I used VASP with PBE to calculate the surface energy relative to the bulk and H2, electron affinity and minimum direct gap of 10 films with (110) faces, and the table lists the results.

| crystal | crystal structure | film | surface energy against bulk and H2 (J/m²) | electron affinity (eV) | minimum direct gap (eV) |
|---|---|---|---|---|---|
| C(110) | diamond | 12.6 Å, H-capped | -0.81 | 0.969 | 2.059 |
| SnC(110) | zinc blende | 10.7 Å, H-capped | -0.22 | 3.045 | 1.487 |
| SiC(110) | zinc blende | 4.7 Å, H-capped | -0.08 | 2.517 | 2.865 |
| Si2Sn(110) | Imma | 9.7 Å, H-capped | 0.13 | 3.628 | 1.532 |
| Si(110) | diamond | 9.7 Å, H-capped | 0.14 | 3.655 | 1.081 |
| SiGe(110) | zinc blende | 9.9 Å, H-capped | 0.21 | 3.432 | 1.123 |
| SiSn(110) | zinc blende | 4.3 Å, H-capped | 0.27 | 3.120 | 2.001 |
| Ge5Sn(110) | C2/m | 7.9 Å, H-capped | 0.40 | 3.556 | 1.279 |
| GeSn(110) | zinc blende | 6.6 Å, H-capped | 0.41 | 3.824 | 0.965 |
| SiGeSn2(110) | C2/m | 12.2 Å, H-capped | 0.45 | 3.984 | 0.768 |

The surface energy relative to the bulk and H2 ranges from -0.81 J/m² for C(110) to 0.45 J/m² for SiGeSn2(110). Crystals with a higher surface energy relative to the bulk and H2 mostly have a larger electron affinity as well.

SiSn(110) does not fit this tendency: its surface energy relative to the bulk and H2 is higher than that of Si2Sn(110) (0.27 J/m² against 0.13 J/m²), yet its electron affinity is smaller (3.120 eV against 3.628 eV). Averaged over the 3 crystals that contain carbon, the surface energy relative to the bulk and H2 is -0.37 J/m². For the rest of the table, the mean is 0.29 J/m².